Results on substitution energy and change in volume per atom for point defects in crystals that contain selenium

Below are the substitution energy and change in volume per atom of 9 point defects in crystals that contain selenium. All values come from r2SCAN calculations run in VASP 6.6.1.

```json
[
  {"crystal": "Bi2SeO2", "crystal structure": "I4/mmm", "defect": "Ta-doped, cell of 25 atoms", "substitution energy (eV)": -2.502, "change in volume (%)": 4.7},
  {"crystal": "Cd4Se3S", "crystal structure": "P3m1", "defect": "Bi-doped, cell of 32 atoms", "substitution energy (eV)": 2.700, "change in volume (%)": 1.6},
  {"crystal": "NbCu3Se4", "crystal structure": "P-43m", "defect": "Hf-doped, cell of 32 atoms", "substitution energy (eV)": -0.147, "change in volume (%)": 0.7},
  {"crystal": "Sn2SeS3", "crystal structure": "Imm2", "defect": "Br-doped, cell of 24 atoms", "substitution energy (eV)": -0.183, "change in volume (%)": 0.5},
  {"crystal": "Re2MoSe4", "crystal structure": "P1", "defect": "W-doped, cell of 28 atoms", "substitution energy (eV)": 0.233, "change in volume (%)": 0.4},
  {"crystal": "Cd4Hg2Se5S", "crystal structure": "P3m1", "defect": "P-doped, cell of 36 atoms", "substitution energy (eV)": 2.072, "change in volume (%)": -0.8},
  {"crystal": "Sn2Pb2SeS3", "crystal structure": "R3m", "defect": "As-doped, cell of 32 atoms", "substitution energy (eV)": 1.059, "change in volume (%)": -1.3},
  {"crystal": "Zn4TeSe3", "crystal structure": "P-43m", "defect": "S-doped, cell of 32 atoms", "substitution energy (eV)": -0.931, "change in volume (%)": -2.5},
  {"crystal": "InTlSe2", "crystal structure": "I4/mcm", "defect": "Zn-doped, cell of 32 atoms", "substitution energy (eV)": 0.976, "change in volume (%)": -3.0}
]
```

Here, substitution energy seems unrelated to change in volume per atom.

All defects considered here are neutral. Their energies refer to atoms exchanged with the pure elements.